What follows is a table of band gaps for 15 crystals that contain gallium, computed with LDA in SIESTA 5.4.2. The crystal structures had been relaxed with r2SCAN before these calculations. The column for mean atomic mass doesn't depend on the calculations at all, only on the formula.

| crystal | structure | mean atomic mass (u) | band gap (eV) |
|---|---|---|---|
| InGaZnO4 | R3m | 44.85 | 1.33 |
| TaNbGa6 | P4/mmm | 86.52 | 0.00 |
| Ga2In3Sb3As2 | R3m | 99.90 | 0.00 |
| GaIn2Sb3 | Imm2 | 110.77 | 0.00 |
| Ga7BP8 | Pm | 46.67 | 0.95 |
| SrGaSiH | P3m1 | 46.61 | 0.26 |
| GaInAs2 | Fd-3m | 83.60 | 0.00 |
| AlGaAg2O4 | P-3m1 | 47.06 | 1.07 |
| Ga4SbN3 | P6_3mc | 55.33 | 0.00 |
| ScAl3Ga4N8 | Pm | 32.30 | 2.86 |
| Ga3AlN4 | Cm | 36.52 | 2.50 |
| Al4GaP5 | Imm2 | 33.25 | 1.43 |
| Sr2AlGaSi2H2 | Pm | 41.27 | 0.21 |
| GaIr | CsCl type | 130.97 | 0.00 |
| AlGa4In3P8 | Pm | 56.13 | 0.96 |

Mean band gap: 1.79 eV for the 3 crystals that contain nitrogen, 0.52 eV for all the others. Crystals with a larger band gap mostly have a lower mean atomic mass, though not in every case.

An exception shows up with AlGaAg2O4, whose band gap of 1.07 eV is larger than that of Sr2AlGaSi2H2 (0.21 eV). Its mean atomic mass, 47.06 u, is nonetheless higher than the 41.27 u of Sr2AlGaSi2H2. One more exception concerns AlGa4In3P8 and SrGaSiH. The band gap is 0.96 eV for AlGa4In3P8 and 0.26 eV for SrGaSiH, so the band gap of AlGa4In3P8 is larger. Even so, AlGa4In3P8 ends up with a mean atomic mass of 56.13 u, which is higher than the 46.61 u of SrGaSiH.